# Computed minimum direct gaps of selected crystals that contain oxygen

For this report I calculated the minimum direct gaps of 9 crystals that contain oxygen, using PBE in CP2K, and the results are gathered in the table below. The crystal structures had already been relaxed with PBE+D3(BJ) before these calculations were done. It should be said that the mean atomic mass is taken from the formula and is not an output of the calculations.

| crystal | structure | minimum direct gap (eV) | mean atomic mass (u) |
|---|---|---|---|
| YIO | P4/nmm | 3.706 | 77.27 |
| LaIO | P4/nmm | 3.670 | 93.94 |
| Ta2O5 | P2_1/m | 3.228 | 63.13 |
| YAlO3 | P3m1 | 3.057 | 32.78 |
| TiZnO3 | C2/m | 2.982 | 32.25 |
| Nb2O5 | P2_1/m | 2.867 | 37.97 |
| LuAlO3 | P3m1 | 2.716 | 49.99 |
| TaVO5 | P2_1/m | 2.105 | 44.56 |
| V2O5 | P2_1/m | 1.752 | 25.98 |

Of the crystals in the table, YIO has the largest minimum direct gap (3.706 eV) and V2O5 has the smallest minimum direct gap (1.752 eV). Crystals whose mean atomic mass is higher mostly turn out to have a larger minimum direct gap as well. LuAlO3 goes against this. Its mean atomic mass is higher than that of YAlO3 (49.99 u against 32.78 u), yet its minimum direct gap is smaller (2.716 eV against 3.057 eV).